The following table gives calculated values for the minimum direct gap, volume per atom and density of 11 crystals of three elements. All values come from PBEsol+U calculations performed in Quantum ESPRESSO.

```
crystal         structure  minimum direct gap (eV)  volume per atom (Å³)  density (g/cm³)
TiZnF6                R-3                      5.2                  13.6            3.474
MgZnO2               P3m1                      2.1                  11.9            4.251
K2PdO2               Immm                      1.5                  16.8            4.275
ScCuSe2             I-42d                      1.7                  23.9            4.635
BaTiO3               P3m1                      2.3                  13.7            5.664
BaTiTe3              P3m1                      0.6                  32.8            5.754
Zr3TiO8             P-43m                      3.6                  10.7            5.793
ZnHgS2               P3m1                      0.4                  22.3            6.144
PbTiO3               P4mm                      2.4                  12.4            8.101
PbTiO3   cubic perovskite                      2.0                  12.1            8.299
FeRuTe4              P2/m                      0.9                  22.1            8.339
```

At the upper end of the range of minimum direct gaps stands TiZnF6 with 5.2 eV, and at the lower end ZnHgS2 with 0.4 eV. A larger volume per atom is usually accompanied by a smaller minimum direct gap in this table. An exception is TiZnF6 compared with MgZnO2. Its volume per atom is larger: 13.6 Å³ versus 11.9 Å³. Its minimum direct gap is larger: 5.2 eV versus 2.1 eV. A similar volume per atom does not imply a similar minimum direct gap: TiZnF6 and BaTiO3 have volumes per atom of 13.6 Å³ and 13.7 Å³ but minimum direct gaps of 5.2 eV and 2.3 eV.